**Table of Debye temperature, elastic constant C33 and density for crystals that contain tantalum**

With PBEsol in the unnamed plane-wave code, the Debye temperature, elastic constant C33 and density were calculated for 7 crystals that contain tantalum, and the table collects the results.

| crystal | elastic Debye temperature (K) | C33 (GPa) | density (g/cm³) |
|---|---|---|---|
| TaNb2N3 (R32) | 707.72 | 825.50 | 10.625 |
| Ta2VC3 (P-3m1) | 644.91 | 558.33 | 12.119 |
| Ta3NbC4 (I4/mmm) | 631.84 | 779.15 | 12.951 |
| Ta2Al3Cu (R-3m) | 492.92 | 373.27 | 9.524 |
| TaSeN (P4/nmm) | 342.14 | 282.83 | 11.107 |
| TaCu3S4 (I-42m) | 237.07 | 113.78 | 5.713 |
| Hf6Ta (I4/mmm) | 200.95 | 139.34 | 14.126 |

As a tendency, crystals whose Debye temperature is higher also have a higher elastic constant C33. An exception is Ta2VC3: its Debye temperature is higher than that of Ta3NbC4 (644.91 K against 631.84 K), yet its elastic constant C33 is lower (558.33 GPa against 779.15 GPa).